### Films with (110) faces: electron affinity and band gap

We use VASP to calculate, with r2SCAN, the electron affinity and band gap of 15 films with (110) faces. The table collects the results. Before these calculations, we relax the crystal structures with PBE.

| crystal | crystal structure | film | electron affinity (eV) | band gap (eV) |
|---|---|---|---|---|
| Rb2BrCl(110) | P4/mmm | 5.8 Å | 1.012 | 4.696 |
| ZnS(110) | zinc blende | 7.7 Å | 3.454 | 2.920 |
| MgO(110) | – | 10 Å, Mg at the surface | 2.268 | 2.582 |
| TiO2(110) | I4_1/amd | 6.7 Å | 4.285 | 2.551 |
| BaS(110) | rock salt | 11.4 Å | 1.873 | 1.988 |
| InAgS2(110) | I-42d | 6.3 Å | 4.279 | 1.801 |
| AlN(110) | rock salt | 12.9 Å | 3.234 | 1.513 |
| SiGe(110) | zinc blende | 15.8 Å, H-capped | 3.461 | 1.150 |
| V2Mn2O7(110) | C2/m | 10.2 Å | 4.890 | 1.111 |
| Si(110) | diamond | 17.4 Å, H-capped | 3.720 | 1.079 |
| HfSiO4(110) | F-43m | 8.7 Å | 4.991 | 1.031 |
| CdPdO2(110) | Pmna | 3.5 Å | 4.766 | 0.876 |
| GaP(110) | zinc blende | 5.8 Å | 4.921 | 0.729 |
| YIrC2(110) | Amm2 | 8.5 Å | 3.298 | 0.354 |
| ZnO(110) | rock salt | 10.7 Å | 4.948 | 0.261 |

Crystals with a larger band gap mostly have a smaller electron affinity. The tendency fails for TiO2(110) against YIrC2(110): the band gap of TiO2(110) is larger (2.551 eV versus 0.354 eV), and still its electron affinity is larger (4.285 eV versus 3.298 eV). Another exception appears when we compare ZnS(110) with BaS(110). Although ZnS(110) shows the larger band gap (2.920 eV against 1.988 eV for BaS(110)), its electron affinity is larger, with 3.454 eV against 1.873 eV. With a band gap of 2.582 eV for MgO(110) and 2.551 eV for TiO2(110), the two are close. Their electron affinity is not: 2.268 eV and 4.285 eV. Of all entries, HfSiO4(110) shows the largest electron affinity (4.991 eV), while Rb2BrCl(110) shows the smallest electron affinity (1.012 eV).